## Worked example with point defects in crystals that contain niobium: distance to the site's neighbours and density of states near the Fermi level

Here we look at 10 point defects in crystals that contain niobium. For each one, the table gives the distance to the site's neighbours and density of states near the Fermi level as calculated with PBE using CP2K 2026.2.

| crystal | crystal structure | defect | mean distance to neighbours (Å) | DOS within 0.4 eV of the Fermi level (states/eV per atom) |
|---|---|---|---|---|
| TaNbAl6 | C2/m | 4.17% Sn | 2.911 | 0.196 |
| TaNb4N5 | Amm2 | 10% F | 2.372 | 0.197 |
| Ta2NbSi6 | C222 | 16.7% Al | 2.884 | 0.264 |
| Ti3NbC4 | R-3m | 25% P | 2.571 | 0.339 |
| TiTaNb2N4 | P3m1 | 25% C, +1.5% biaxial strain in the (0001) plane | 2.147 | 0.339 |
| NbMoS4 | – | 25% Bi, sheet | 2.718 | 0.364 |
| TiNbAlC | P-3m1 | 25% N | 2.195 | 0.374 |
| NbWS4 | – | 4.17% P, sheet | 2.439 | 0.470 |
| Ti3NbSi2Ge2 | Pmmm | 25% Sb | 2.944 | 0.595 |
| Nb | bcc | 12.5% Mn | 2.811 | 1.182 |

A first guess might be that distance to the site's neighbours and density of states near the Fermi level go together, but in this table they show no clear relation. The highest density of states near the Fermi level belongs to Nb with 12.5% Mn, at 1.182 states/eV per atom. At the other end sits TaNbAl6 with 4.17% Sn, whose density of states near the Fermi level of 0.196 states/eV per atom is the lowest in the table.